The table below lists the work function and density of states near the Fermi level of 9 films with (001) faces, as calculated with PBE in Quantum ESPRESSO. The crystal structures had been relaxed with PBEsol before these calculations were performed.

<table>
<tr><th>crystal</th><th>crystal structure</th><th>film</th><th>work function (eV)</th><th>DOS within 0.2 eV of the Fermi level (states/eV per atom)</th></tr>
<tr><td>Mo(001)</td><td>bcc</td><td>7.8 Å</td><td>4.00</td><td>1.365</td></tr>
<tr><td>Co2P(001)</td><td>Pnma</td><td>13.1 Å</td><td>4.86</td><td>1.181</td></tr>
<tr><td>TiW4(001)</td><td>C2/m</td><td>8.2 Å</td><td>4.09</td><td>0.938</td></tr>
<tr><td>TiSi2(001)</td><td>Fddd</td><td>6.4 Å</td><td>3.79</td><td>0.883</td></tr>
<tr><td>IrO2(001)</td><td>rutile</td><td>7.9 Å</td><td>4.96</td><td>0.856</td></tr>
<tr><td>ReW2(001)</td><td>Fmmm</td><td>19.9 Å</td><td>4.93</td><td>0.845</td></tr>
<tr><td>NiSi(001)</td><td>P2_13</td><td>8.9 Å</td><td>4.71</td><td>0.330</td></tr>
<tr><td>TaC(001)</td><td>rock salt</td><td>8.9 Å</td><td>3.46</td><td>0.303</td></tr>
<tr><td>MoSi2(001)</td><td>I4/mmm</td><td>15.6 Å</td><td>4.46</td><td>0.246</td></tr>
</table>

With 4.96 eV, IrO2(001) shows the largest work function of the set, while TaC(001), with 3.46 eV, shows the smallest. Comparing the density of states near the Fermi level with the work function across the table reveals no evident trend.